Calculated shear modulus, elastic constant C11 and elastic constant C12 of crystals that contain titanium

The values in this table are calculated shear modulus, elastic constant C11 and elastic constant C12 for 9 crystals that contain titanium, obtained with PBEsol as implemented in the unnamed plane-wave code.

| crystal | shear modulus (GPa) | C11 (GPa) | C12 (GPa) |
|---|---|---|---|
| TiTaC2 (P4/mmm) | 231 | 603.04 | 208 |
| Ti3VCN3 (P4mm) | 199 | 547.96 | 211 |
| TiAlWC (P-3m1) | 122 | 306.91 | 54 |
| TiTaAl5Mo (P4/mmm) | 62 | 183.87 | 152 |
| TiAlIrRu (P4mm) | 115 | 349.84 | 198 |
| TiMnRhGe (F-43m) | 108 | 377.88 | 152 |
| TiCrSiC3 (P3m1) | 36 | 314.29 | 137 |
| Ti12GaIn2Sn (P-6m2) | 47 | 184.47 | 104 |
| TiAl2Pt (Heusler) | 59 | 198.22 | 130 |

The elastic constant C11 is highest for TiTaC2 (603.04 GPa) and lowest for TiTaAl5Mo (183.87 GPa). Crystals with a higher elastic constant C11 mostly have a higher elastic constant C12 as well. TiAlWC and TiTaAl5Mo go against this tendency. The elastic constant C11 of TiAlWC is higher (306.91 GPa against 183.87 GPa), yet its elastic constant C12 is lower: 54 GPa against 152 GPa. Averaged over the 4 crystals that contain carbon, the elastic constant C11 is 443.05 GPa. For the rest it is 258.86 GPa. Some of these crystals exist only on paper. Calculations like these do not show whether they can be made.